**Computed maximum zone-centre phonon frequencies without LO shift for crystals of space group P3m1**

Calculations with PBE in GPAW were carried out for 13 crystals of space group P3m1. The resulting maximum zone-centre phonon frequencies without LO shift are summarized in the table. Unlike the other quantities, the mean atomic mass was not calculated but derived from the formula.

```
crystal      mean atomic mass (u)  max. phonon at Γ, no LO shift (cm⁻¹)
HgSiAsN                     79.40                                878.10
AlGaPN                      35.42                                546.03
Ga3InSb2As2                 89.67                                239.48
Si3C                        24.07                                698.05
LiGaS2                      35.20                                452.36
AlBN2                       16.45                               1006.94
Al3CuPt                     67.91                                363.48
ScBN2                       20.95                               1066.48
VAlC2                       25.49                                773.27
Nb3VC2                      58.95                                630.62
AlGaInAs3                   72.72                                349.91
ScGaInN3                    45.25                                607.39
Al2SbP                      51.67                                402.57
```

The maximum zone-centre phonon frequency without LO shift is highest for ScBN2 (1066.48 cm⁻¹) and lowest for Ga3InSb2As2 (239.48 cm⁻¹). In most cases, the maximum zone-centre phonon frequency without LO shift is lower where the mean atomic mass is higher.

An exception to this tendency is provided by HgSiAsN and LiGaS2: HgSiAsN has the higher mean atomic mass of the two (79.40 u against 35.20 u), yet its maximum zone-centre phonon frequency without LO shift (878.10 cm⁻¹) is higher than that of LiGaS2 (452.36 cm⁻¹). A mean maximum zone-centre phonon frequency without LO shift of 820.99 cm⁻¹ is obtained for the 5 crystals that contain nitrogen, and one of 488.72 cm⁻¹ for the rest.